This table holds calculated values of band gaps for 14 crystals that contain germanium. The calculations used LDA and were run in Quantum ESPRESSO 7.5. The crystal structures had been relaxed with r2SCAN before these calculations. The mean atomic mass listed here is derived from the formula rather than calculated.

\begin{tabular}{lrrr}
\hline
crystal & structure & mean atomic mass (u) & band gap (eV) \\
\hline
SiGe2Sn3 & Cm & 88.2 & 0.000 \\
Ta3Ge5 & P4/mmm & 113.2 & 0.000 \\
MgGeAs2 & I-42d & 61.7 & 0.571 \\
GeO2 & C2/m & 34.9 & 2.280 \\
Ni2PdPtSi3Ge & Pm & 72.0 & 0.000 \\
Ni4Pt3SiGe3 & P3m1 & 96.9 & 0.000 \\
Cu4SiGeS6 & P1 & 45.6 & 0.450 \\
PdPt5SiGe2 & Amm2 & 139.5 & 0.000 \\
HfSiGe2O8 & Immm & 40.0 & 2.392 \\
Ti4Si3Ge & Fmmm & 43.5 & 0.000 \\
ScGe3H3O6 & R3m & 27.8 & 1.884 \\
SiGeSn2O8 & I-4 & 38.8 & 1.638 \\
GeSnO4 & Pmmm & 42.6 & 0.766 \\
SiGe & wurtzite & 50.4 & 0.356 \\
\hline
\end{tabular}

Crystals with a larger band gap mostly have a lower mean atomic mass. MgGeAs2 and Ti4Si3Ge go against this tendency. MgGeAs2 has the larger band gap (0.571 eV against 0.000 eV), yet its mean atomic mass, 61.7 u, is higher than that of Ti4Si3Ge, 43.5 u. The 5 crystals that contain oxygen have a mean band gap of 1.792 eV, the others one of 0.153 eV. Calculations with LDA usually underestimate band gaps relative to measurement.